Below are maximum atomic spin moment, volume per atom and density for 8 crystals of space group P-6m2. All values come from r2SCAN calculations run in VASP 6.6.1.

```
crystal,max. spin moment of an atom (μB),volume per atom (Å³),density (g/cm³)
Cs2TiPCl,1.3,37.3,3.4
Ti6CrAlC4,3.3,12.6,4.5
MgMn6Ge3Sn3,2.9,16.5,7.2
LaNi4Cu,0.3,14.2,8.5
FeCo2,2.7,11.1,8.6
Co3Cu,1.9,10.9,9.1
Co2CuAg,2.0,12.9,9.3
TaAlCo6,1.3,11.7,10.0
```

Ti6CrAlC4 has the largest maximum atomic spin moment in the table (3.3 μB), and LaNi4Cu has the smallest maximum atomic spin moment (0.3 μB). Compared crystal by crystal, density and maximum atomic spin moment follow no recognizable pattern. With densities of 8.5 g/cm³ and 8.6 g/cm³, LaNi4Cu and FeCo2 are close in density. Their maximum atomic spin moments, 0.3 μB and 2.7 μB, differ clearly.